The elastic constant C11 and density in this table were calculated for 8 crystals of space group P-62m with PBE. The calculations were run in VASP.

\begin{tabular}{lrr}
\hline
crystal & C11 (GPa) & density (g/cm³) \\
\hline
Mg4PBr5 & 38 & 3.0 \\
Mg4PCl5 & 46 & 2.0 \\
Sc3CuSe2S3 & 68 & 2.8 \\
Zn5TeC2 & 102 & 5.8 \\
TaAs & 171 & 10.5 \\
TaP & 206 & 9.7 \\
Ta2WN3 & 465 & 14.3 \\
ZrTa2N3 & 483 & 11.5 \\
\hline
\end{tabular}

Ta2WN3 shows the highest density in the table (14.3 g/cm³), while the lowest belongs to Mg4PCl5 (2.0 g/cm³). The elastic constant C11 and the density tend to rise together: a higher elastic constant C11 usually comes with a higher density. Mg4PCl5 goes against this trend. Its elastic constant C11 is higher than that of Mg4PBr5, 46 GPa against 38 GPa. Yet its density is lower, 2.0 g/cm³ against 3.0 g/cm³. The 4 crystals that contain tantalum have a mean density of 11.5 g/cm³, and the others one of 3.4 g/cm³.